Below are 10 crystals with the cubic perovskite structure that contain chlorine with their lattice parameters a. The values come from r2SCAN calculations run in VASP. Unlike the other columns, the mean atomic mass needs no calculation. The formula fixes it.

```
crystal  a (Å)  mean atomic mass (u)
VClF3    3.949                    29
TiClF3   3.968                    28
TaClF3   4.048                    55
NaCdCl3  5.175                    48
CsCaCl3  5.414                    56
CsTlCl3  5.510                    89
CsSnCl3  5.573                    72
KPbCl3   5.646                    71
RbPbCl3  5.648                    80
CsSrCl3  5.668                    65
```

At one end of the lattice parameter a column stands CsSrCl3 with 5.668 Å. At the other end stands VClF3 with 3.949 Å. Crystals with a larger lattice parameter a tend to have a higher mean atomic mass as well.

Not every crystal fits. CsSrCl3 has the larger lattice parameter a (5.668 Å, against 5.510 Å for CsTlCl3) but the lower mean atomic mass (65 u, against 89 u). Splitting the table helps here. The 3 crystals that contain fluorine have a mean lattice parameter a of 3.988 Å, the others one of 5.519 Å.